### Computed volume per atom, effective electron mass, formation energy and effective hole mass for selected crystals of three elements

For this exercise, the volume per atom, effective electron mass, formation energy and effective hole mass of 8 crystals of three elements were calculated with TPSS, using VASP, and collected in the table below.

\begin{tabular}{lrrrr}
\hline
crystal & volume per atom (Å³) & electron mass (mₑ) & formation energy (eV/atom) & hole mass (mₑ) \\
\hline
MgZn3O4 (I-42m) & 12.1 & 0.207 & -1.746 & 0.6 \\
CaZn3O4 (I-42m) & 13.3 & 0.258 & -1.769 & 1.1 \\
ZrSiC2 (P3m1) & 13.4 & 0.253 & -0.097 & 0.4 \\
Sc5InN6 (P-6m2) & 13.8 & 0.589 & -1.517 & 0.3 \\
ScInN2 (Pmc2\_1) & 15.2 & 0.330 & -0.796 & 1.6 \\
SnSO3 (P2\_1/m) & 15.9 & 0.621 & -1.194 & 1.1 \\
Mg4Ta2S9 (P-3c1) & 20.2 & 0.539 & -1.176 & 0.6 \\
K2PtCl6 (Fm-3m) & 28.5 & 0.837 & -1.226 & 2.8 \\
\hline
\end{tabular}

On the whole, the volume per atom was larger where the effective electron mass was larger. One exception was CaZn3O4. Its effective electron mass of 0.258 mₑ was larger than the 0.253 mₑ of ZrSiC2, but its volume per atom of 13.3 Å³ was smaller than the 13.4 Å³ of ZrSiC2. Reading down the column, we found the largest volume per atom for K2PtCl6 (28.5 Å³) and the smallest volume per atom for MgZn3O4 (12.1 Å³).